We calculated the mean nearest-neighbour distance, energy above the bulk, band gap and layer spacing for 11 sheets that contain tungsten with PBE+D3(BJ) in GPAW 26.7.0, and the results are listed below.

```
crystal        form  mean nearest-neighbour distance (Å)  energy above the bulk (J/m²)  band gap (eV)  layer spacing (Å)
WMoO4      3 layers                                2.030                           0.5           0.89               5.01
WS3        2 layers                                2.207                           0.4           1.07               5.62
NbWMo2S8   2 layers                                2.407                           0.6           0.00               5.90
ReWMo2S8   2 layers                                2.391                           0.6           0.00               6.01
NbReWS6    2 layers                                2.402                           0.6           0.89               6.05
WS2        3 layers                                2.409                           0.6           1.13               6.06
WSe2       3 layers                                2.535                           0.6           1.09               6.40
WTeS       4 layers                                2.521                           0.9           0.00               6.45
TaWTe4     2 layers                                2.731                           0.7           0.00               6.73
W2Te3Se    2 layers                                2.672                           0.5           0.00               6.93
W3MoTe7Se  2 layers                                2.712                           0.6           0.00              13.42
```

As a general tendency, the layer spacing is larger where the mean nearest-neighbour distance is larger. The trend is not followed by NbWMo2S8 and ReWMo2S8. The mean nearest-neighbour distance of NbWMo2S8 is larger (2.407 Å, against 2.391 Å for ReWMo2S8), while the layer spacing of NbWMo2S8, at 5.90 Å, is smaller than the 6.01 Å of ReWMo2S8. Of all the crystals in the table, TaWTe4 has the largest mean nearest-neighbour distance, 2.731 Å, and WMoO4 has the smallest, 2.030 Å.